This brief collects calculated values of maximum gap near the Fermi level, change in volume per atom and distance to the site's neighbours for 8 antimony-doped crystals. All calculations were done with PBEsol in the unnamed plane-wave code.

```
crystal       crystal structure                                                             defect  max. gap near the Fermi level (eV)  change in volume (%)  mean distance to neighbours (Å)
Mg2Cd3Te3Se2                 Cm                                         Sb-doped, cell of 30 atoms                                0.72                 -0.21                             2.76
In2CdTe4                    I-4                                         Sb-doped, cell of 35 atoms                                0.73                  0.45                             2.98
SnO2                       Cmmm  Sb-doped, +1% biaxial strain in the (110) plane, cell of 24 atoms                                0.39                  0.53                             2.05
AlN                    wurtzite                                         Sb-doped, cell of 72 atoms                                2.07                  1.61                             2.24
CdSe                   wurtzite                                         Sb-doped, cell of 36 atoms                                0.56                  1.61                             2.83
ZnCd3HgTe5                   Cm                                         Sb-doped, cell of 30 atoms                                0.65                  1.98                             3.00
GeNi2O4                  spinel                                         Sb-doped, cell of 28 atoms                                0.20                  5.62                             2.24
SiGeO4                   C222_1                                         Sb-doped, cell of 24 atoms                                2.19                  7.28                             1.98
```

In this table, the distance to the site's neighbours and the maximum gap near the Fermi level show no clear relation to each other. At 2.19 eV, the maximum gap near the Fermi level of Sb-doped SiGeO4 is the largest in the set. At the other end is Sb-doped GeNi2O4, with 0.20 eV.